The table lists the defect formation energy and maximum shift of a host atom of 10 point defects in crystals that contain selenium, calculated with PBE in the unnamed code.

| crystal | crystal structure | defect | defect formation energy (eV) | max. shift of a host atom (Å) |
|---|---|---|---|---|
| Be4Se3S | P-43m | S vacancy, cell of 63 atoms | 5.19 | 0.08 |
| TaMoSe4 | – | Ta vacancy, sheet, cell of 35 atoms | 5.05 | 0.46 |
| Zn7HgSe2S6 | Cm | S vacancy (site 6 of 6), cell of 31 atoms | 3.43 | 0.71 |
| FeCuIr4Se8 | F-43m | Se vacancy (next to 1 Cu and 3 Ir), cell of 27 atoms | 2.70 | 0.53 |
| Cd2TeSe | P-4m2 | Se vacancy, cell of 31 atoms | 2.50 | 0.77 |
| PbSe | rock salt | Se vacancy, cell of 31 atoms | 2.19 | 0.06 |
| MgCdSe2 | P3m1 | H interstitial, cell of 37 atoms | 1.91 | 0.58 |
| MgCdSeS | P3m1 | Se-on-S antisite, cell of 36 atoms | 0.22 | 0.10 |
| Al3GaIn4Se12 | R3 | Ga-on-In antisite (site 2 of 4), cell of 40 atoms | 0.17 | 0.13 |
| Pb4TeSeS2 | R3m | Se-on-Te antisite, cell of 32 atoms | -0.32 | 0.12 |

No clear relation between defect formation energy and maximum shift of a host atom appears in this table.